For 7 crystals of the CdI2 type, the minimum optical phonon frequency and elastic constant C11 were calculated with PBE+D3(BJ), using Quantum ESPRESSO. The results are collected in the following table.

| crystal | min. optical phonon at Γ (cm⁻¹) | C11 (GPa) |
|---|---|---|
| MgBr2 | 93.99 | 60.77 |
| MgI2 | 66.56 | 49.36 |
| SnO2 | 390.04 | 285.73 |
| SnS2 | 200.59 | 127.21 |
| MgCl2 | 157.59 | 72.30 |
| SnSe2 | 124.26 | 102.29 |
| CdCl2 | 129.43 | 54.82 |

Where the elastic constant C11 was higher, the minimum optical phonon frequency was mostly higher too. An exception was found in MgBr2 and CdCl2. Although the elastic constant C11 was higher for MgBr2 (60.77 GPa) than for CdCl2 (54.82 GPa), the minimum optical phonon frequency of MgBr2 was lower: 93.99 cm⁻¹ against 129.43 cm⁻¹. The mean elastic constant C11 was 171.74 GPa for the 3 crystals that contain tin and 59.31 GPa for the others. The elastic constant C11 decreased step by step along the series MgCl2 72.30 GPa, MgBr2 60.77 GPa, MgI2 49.36 GPa, in which one element moved down its group and nothing else changed.